**Films with (010) faces that contain oxygen compared by ionisation energy and minimum direct gap**

The table covers 10 films with (010) faces that contain oxygen. Each row gives ionisation energy and minimum direct gap as calculated with PBEsol, using SIESTA 5.4.2. The structures come from an earlier relaxation with r2SCAN, not with the method used here.

```
crystal         crystal structure    film  ionisation energy (eV)  minimum direct gap (eV)
ZrSiGe2O8(010)               Cmmm   9.6 Å                    6.78                    1.715
LaLuY2O6(010)                  Cm   5.5 Å                    3.74                    2.805
TaVO5(010)                 P2_1/m   5.6 Å                    6.75                    2.185
ZrHfO4(010)                    Pc  15.1 Å                    6.88                    3.536
Na2HfZnO4(010)               C2/m   4.7 Å                    3.72                    1.216
HfO2(010)                  Pca2_1  10.0 Å                    6.99                    3.668
Nb2O5(010)                   Pmmn  19.3 Å                    5.73                    1.761
TaAsO(010)                 P2_1/c   5.6 Å                    4.79                    0.506
SiO2(010)                      Cc   4.4 Å                    8.39                    5.666
ZnPbO2(010)                P2_1/m   5.5 Å                    4.84                    2.618
```

The minimum direct gap ranges from 0.506 eV for TaAsO(010) up to 5.666 eV for SiO2(010). I see a tendency for the minimum direct gap to be larger in crystals whose ionisation energy is higher. ZrSiGe2O8(010) and LaLuY2O6(010) go against this: ZrSiGe2O8(010) has the higher ionisation energy (6.78 eV against 3.74 eV), yet its minimum direct gap is smaller, 1.715 eV against 2.805 eV.